For 15 crystals that contain lead, the formation energy and volume per atom come from calculations with rev-vdW-DF2 in VASP 6.6.1. The table collects them.

```
crystal      structure  formation energy (eV/atom)  volume per atom (Å³)
InPbTe            R-3m                      -0.027                 38.32
SnPb2Te2Se        P3m1                      -0.417                 32.00
CdPbS2           P-6m2                      -0.382                 31.46
Cu2SnPbTe5        P3m1                      -0.086                 27.44
Zr2Pb2Se5S          Pm                      -0.994                 26.86
Pb2AsF            Pmmn                      -0.841                 25.31
TiPbSe3            R3m                      -0.774                 24.90
SiSnPbC           Pmm2                       0.383                 22.68
ZrPbAsN           P3m1                      -0.523                 22.36
GePb4C3            R3m                       1.251                 22.06
Ge3Sn4Pb4C5       P3m1                       0.910                 21.85
PtSnPbC           P3m1                       0.606                 21.22
GePb8C7           P3m1                       1.348                 20.40
SnPbO2            Pmma                      -1.361                 19.37
ZnSnPb2O5         P3m1                      -1.235                 16.04
```

In this table, the formation energy and the volume per atom show no clear relation.